We calculated the gap between filled and empty levels and maximum shift of a host atom of 9 point defects in crystals that contain bromine using PBEsol as implemented in Quantum ESPRESSO, and the results are collected in the following table.

```
crystal    crystal structure                                                                  defect  gap between filled and empty levels (eV)  max. shift of a host atom (Å)
KBr                CsCl type                                        H interstitial, cell of 33 atoms                                      1.30                          0.261
Ba2CuBrO2               R-3m                                             O vacancy, cell of 23 atoms                                      1.14                          0.176
CsGeIBr2                Amm2                                      Br-on-I antisite, cell of 30 atoms                                      0.47                          0.136
Cs2BrCl               P4/mmm   Br vacancy, +1.2% biaxial strain in the (001) plane, cell of 31 atoms                                      0.24                          0.013
Ti2BrN2F                   –                       Ti vacancy (4-fold site), sheet, cell of 23 atoms                                      0.22                          0.992
CaBrF                 P4/nmm                                            Br vacancy, cell of 23 atoms                                      0.20                          0.011
Ca2BrN                  R-3m  N vacancy, +2.25% biaxial strain in the (0001) plane, cell of 27 atoms                                      0.00                          0.178
AgBr               rock salt                                            Br vacancy, cell of 31 atoms                                      0.00                          0.841
RbBr               rock salt                                            Rb vacancy, cell of 31 atoms                                      0.00                          0.113
```

The data do not reveal a clear dependence of the maximum shift of a host atom on the gap between filled and empty levels.